Calculations with PBEsol in VASP have now been completed for 11 crystals that contain sodium, and the table presents the resulting elastic constant C33, elastic constant C13, static permittivity and Young's modulus.

```
crystal     structure  C33 (GPa)  C13 (GPa)  static relative permittivity  Young's modulus (GPa)
NaLiH2         P4/mmm      61.33         13                         74.31                   62.3
NaMg2AlSe4      I-42m      35.12         37                          7.39                   31.1
NaLi5P2          P3m1      61.36         15                         12.14                   66.2
Na2AgI3         P-3m1      32.89         18                          9.81                   25.7
NaSbO3         P4/mbm     396.11         66                         16.90                  250.9
Na2WSnO6          R-3     231.07         89                         33.16                  153.2
NaYF4            R-3m      68.03         26                          9.60                   83.5
NaLiS        P6_3/mmc      32.58         20                         19.02                   57.0
Cs2NaBr3        P-3m1      24.10         12                          6.89                   15.8
Na2SnAs2S6        P-3      44.40         15                         15.08                   44.2
Na3AsS4       P-42_1c      42.78         16                         10.81                   22.1
```

Of the crystals in the table, NaSbO3 has the highest Young's modulus, at 250.9 GPa, and Cs2NaBr3 the lowest, at 15.8 GPa. Where the elastic constant C33 is higher, the Young's modulus is usually higher too. This does not hold for Na3AsS4 and NaLiS. The elastic constant C33 is 42.78 GPa for Na3AsS4 and 32.58 GPa for NaLiS, while the Young's modulus is 22.1 GPa and 57.0 GPa, so the Young's modulus of Na3AsS4 is lower.